### Point defects in crystals that contain zirconium: substitution energy and maximum atomic spin moment

The following table reports calculated substitution energy and maximum atomic spin moment for 7 point defects in crystals that contain zirconium. The calculations were made with r2SCAN, and VASP 6.6.1 was used throughout.

```
crystal    crystal structure                             defect  substitution energy (eV)  max. spin moment of an atom (μB)
ZrSiC2                  P3m1          V-doped, cell of 32 atoms                     0.568                              0.11
ZrGeO4                I4_1/a         In-doped, cell of 24 atoms                     2.865                              0.12
ZrHfGe2O8                I-4         Sb-doped, cell of 24 atoms                     2.888                              0.27
ZrTiP2Cl2                  –  Bi-doped, sheet, cell of 36 atoms                     3.008                              0.12
Ba2ZrRuO6             P4/mmm         Cs-doped, cell of 40 atoms                     3.945                              1.78
Zr3TiO8                I-42m         Cl-doped, cell of 24 atoms                     4.221                              0.86
ZrO2                  P2_1/c         Cd-doped, cell of 24 atoms                    11.511                              0.45
```

In general, a higher substitution energy is accompanied by a larger maximum atomic spin moment, though the relation is not strict. An exception is found in Cd-doped ZrO2 and Cs-doped Ba2ZrRuO6. The substitution energy of Cd-doped ZrO2 is higher (11.511 eV against 3.945 eV), but its maximum atomic spin moment, at 0.45 μB, is smaller than that of Cs-doped Ba2ZrRuO6, at 1.78 μB. The maximum atomic spin moment ranges from 0.11 μB for V-doped ZrSiC2 to 1.78 μB for Cs-doped Ba2ZrRuO6.

Defect energies are stated for neutral defects, with atoms exchanged with the pure elements.